Calculated values of the gap between filled and empty levels and change in volume per atom are reported for 9 point defects in crystals that contain phosphorus. The unnamed code was used throughout, with HISS as the method.

| crystal | crystal structure | defect | gap between filled and empty levels (eV) | change in volume (%) |
|---|---|---|---|---|
| CdSiP2 | I-42d | 25% Zn | 2.3 | -2.529 |
| Mg2InPN4 | Pmn2_1 | Ge-doped, cell of 64 atoms | 1.2 | -0.598 |
| AlGaPN | Pmn2_1 | 12.5% Mn | 0.5 | -0.278 |
| Ga7SbAs3P3 | Imm2 | Fe-doped, cell of 28 atoms | 0.6 | 0.361 |
| Na3InP2O8 | C2/m | N-doped, cell of 42 atoms | 4.0 | 0.794 |
| Cu3PSe4 | I-42m | Sb-doped, cell of 40 atoms | 1.6 | 1.986 |
| AlP | zinc blende | 12.5% Br | 1.5 | 3.921 |
| Ga3B4P7 | I-4m2 | 12.5% Al | 1.4 | 4.274 |
| GaP | zinc blende | 25% Na | 1.7 | 4.320 |

For the crystals in the table, the gap between filled and empty levels gives no clear indication of the change in volume per atom. When the crystals are grouped, the 4 that contain gallium show a mean gap between filled and empty levels of 1.1 eV, while the remainder show 2.1 eV. Of all entries, N-doped Na3InP2O8 shows the largest gap between filled and empty levels (4.0 eV) and AlGaPN with 12.5% Mn the smallest (0.5 eV).